# Calculated density and volume per atom for crystals of space group P-6m2

This table covers 14 crystals of space group P-6m2. It shows density and volume per atom. These were computed with PET-OMAD-S, using UPET 0.3.1. The mean atomic mass does not depend on the method. It follows from the formula.

```
crystal	density (g/cm³)	mean atomic mass (u)	volume per atom (Å³)
LiMg4As3	3.21	41.12	21.245
Ti2PBr	5.27	51.65	16.276
BaLiAs	4.61	73.06	26.306
ZnCu3	8.96	64.00	11.859
Mn6PdIr	11.52	78.53	11.323
Li2AsCl	2.84	31.06	18.174
CaMg14W	2.66	35.26	22.023
NaMg14Nb	2.15	28.51	21.994
Cu6PtIr3	14.90	115.30	12.854
AlInGe4N2	5.69	57.54	16.779
Cd3Pb3B2C2	8.73	100.45	19.110
TaInS2	7.42	89.97	20.126
Ti6AlSiC4	4.47	32.53	12.085
TaCr5N6	8.68	43.75	8.371
```

The volume per atom ranges from 8.371 Å³ for TaCr5N6 to 26.306 Å³ for BaLiAs. Density and volume per atom tend to move in opposite directions. Where the density is higher, the volume per atom is usually smaller.

Compare Cd3Pb3B2C2 with Ti6AlSiC4. Cd3Pb3B2C2 has the higher density: 8.73 g/cm³ against 4.47 g/cm³. Its volume per atom is larger, though: 19.110 Å³ against 12.085 Å³. Why is Cd3Pb3B2C2 denser than Ti6AlSiC4? Its atoms take up more room, but they are heavier: 100.45 u on average, against 32.53 u. Density is mean atomic mass divided by volume per atom. The higher mass more than makes up for the larger volume. A further exception is Cu6PtIr3 compared with TaCr5N6. Cu6PtIr3 has a higher density (14.90 g/cm³ vs. 8.68 g/cm³), but its volume per atom is larger (12.854 Å³ vs. 8.371 Å³). Cu6PtIr3 is denser than TaCr5N6, although its volume per atom is larger. The reason is atomic mass. The atoms of Cu6PtIr3 weigh 115.30 u on average, against 43.75 u for TaCr5N6. Density is mean atomic mass over volume per atom, so this explains the difference fully. Group the crystals. 3 of them contain arsenic, with a mean volume per atom of 21.908 Å³. The others give a mean of 15.709 Å³. Calculations of this kind leave one question open: can all these crystals be made? Some exist only on paper.